The 18 films with (11-20) faces that contain oxygen in the table below were treated with r2SCAN in VASP, and their calculated surface energy, minimum direct gap, electron affinity and ionisation energy are listed.

\begin{tabular}{lrrrrrr}
\hline
crystal & crystal structure & film & surface energy (J/m²) & minimum direct gap (eV) & electron affinity (eV) & ionisation energy (eV) \\
\hline
CsClO3(11-20) & R3m & 6.3 Å & 0.2 & 6.026 & 0.6 & 6.61 \\
KNO3(11-20) & R3m & 11.0 Å & 0.2 & 3.510 & 2.9 & 6.41 \\
ZnCdO2(11-20) & R3m & 5.1 Å & 0.9 & 1.321 & 4.4 & 5.74 \\
CaRu2O6(11-20) & P-31m & 10.4 Å & 0.9 & 0.282 & 5.1 & 5.37 \\
BaMgC2O6(11-20) & R-3m & 7.5 Å & 0.9 & 4.444 & 2.3 & 6.75 \\
PbSbAsO6(11-20) & P312 & 7.8 Å & 1.0 & 3.085 & 4.4 & 7.49 \\
Li2TaNbO6(11-20) & R-3 & 10.3 Å & 1.2 & 3.665 & 3.6 & 7.31 \\
GaCuO2(11-20) & R-3m & 7.4 Å & 1.2 & 0.922 & 3.8 & 4.71 \\
InGaZnO4(11-20) & R3m & 8.3 Å & 1.3 & 1.999 & 4.4 & 6.24 \\
LuGaO3(11-20) & R3c & 5.4 Å & 1.3 & 3.217 & 3.4 & 6.59 \\
CaZnO2(11-20) & R-3m & 6.4 Å & 1.3 & 1.958 & 2.3 & 4.24 \\
LaY3O6(11-20) & P3m1 & 5.6 Å & 1.5 & 3.080 & 1.1 & 4.14 \\
ScInO3(11-20) & R3c & 5.4 Å & 1.5 & 2.444 & 4.3 & 6.73 \\
MgO(11-20) & wurtzite & 13.2 Å & 1.6 & 3.809 & 2.1 & 5.86 \\
ScAlO3(11-20) & R-3 & 5.0 Å & 1.6 & 4.053 & 2.4 & 6.43 \\
Al2O3(11-20) & R3m & 7.5 Å & 1.8 & 4.112 & 3.0 & 6.95 \\
NaCoO2(11-20) & R-3m & 7.2 Å & 2.1 & 0.448 & 3.3 & 3.65 \\
LiTaO2(11-20) & P6\_3/mmc & 7.2 Å & 2.4 & 0.262 & 2.8 & 3.11 \\
\hline
\end{tabular}

CsClO3(11-20) shows the largest minimum direct gap (6.026 eV) and LiTaO2(11-20) the smallest (0.262 eV). The minimum direct gap and the ionisation energy broadly increase together across the table. This tendency is not without exceptions. MgO(11-20) has a larger minimum direct gap than ScInO3(11-20) (3.809 eV against 2.444 eV), yet its ionisation energy is lower (5.86 eV against 6.73 eV). CsClO3(11-20) and PbSbAsO6(11-20) likewise run against the trend, since CsClO3(11-20) has the larger minimum direct gap (6.026 eV against 3.085 eV) but a lower ionisation energy (6.61 eV against 7.49 eV).